**Longitudinal speed of sound and minimum direct gap: calculated values for crystals of space group I4/mmm**

The table lists the longitudinal speed of sound and minimum direct gap of 8 crystals of space group I4/mmm, calculated with PBEsol in GPAW 26.7.0. The mean atomic mass follows from the formula of each crystal and therefore does not depend on the calculations.

\begin{tabular}{lrrr}
\hline
crystal & mean atomic mass (u) & longitudinal speed of sound (km/s) & minimum direct gap (eV) \\
\hline
Rb2PtH4 & 53 & 2.41 & 2.604 \\
K2PtH4 & 40 & 2.82 & 2.630 \\
Na2PtH4 & 35 & 3.08 & 2.061 \\
Cu2CN2 & 33 & 5.71 & 1.246 \\
Li2PtH4 & 30 & 3.25 & 2.206 \\
Ti2N2O & 28 & 8.45 & 0.962 \\
K2MgH2F2 & 20 & 5.35 & 4.672 \\
Li2NiH4 & 11 & 5.20 & 0.810 \\
\hline
\end{tabular}

There is a general tendency for the longitudinal speed of sound to be lower where the mean atomic mass is higher. Compare Cu2CN2 (mean atomic mass 33 u, longitudinal speed of sound 5.71 km/s) with Li2NiH4 (mean atomic mass 11 u, longitudinal speed of sound 5.20 km/s). The mean atomic mass is higher for Cu2CN2, but the longitudinal speed of sound is higher, contrary to the tendency.